# Computed volume per atom, density and formation energy of crystals that contain tungsten

The values of volume per atom, density and formation energy in the table come from r2SCAN calculations in the unnamed code on 7 crystals that contain tungsten.

```
crystal   structure  volume per atom (Å³)  density (g/cm³)  formation energy (eV/atom)
TiWO5          I4mm                 17.29              4.3                      -2.560
RuWO4       P-42_1m                 10.82              8.9                      -1.770
WMo3N4         P3m1                 10.02             10.9                      -0.450
WMo2C3        P-6m2                 10.37             11.0                      -0.221
Al5W            R32                 15.12              5.8                      -0.170
Ti3Al2W3        R32                 15.76              9.9                      -0.168
Al2W         P6_222                 15.19              8.7                      -0.025
```

A higher density tends to go with a smaller volume per atom in this set. Ti3Al2W3 and Al5W run against this tendency: Ti3Al2W3 has the higher density of the two (9.9 g/cm³ against 5.8 g/cm³), yet its volume per atom, 15.76 Å³, is larger than that of Al5W, 15.12 Å³. Ti3Al2W3 is the denser of the two although it has the larger volume per atom. The reason is that its atoms are heavier on average, with a mean atomic mass of 93.6 u against 53.1 u for Al5W. At 17.29 Å³, the volume per atom of TiWO5 exceeds that of every other crystal here, and at 10.02 Å³, the volume per atom of WMo3N4 falls below all the rest. Splitting the table, we find a mean volume per atom of 15.36 Å³ for the 3 crystals that contain aluminium and of 12.12 Å³ for all others.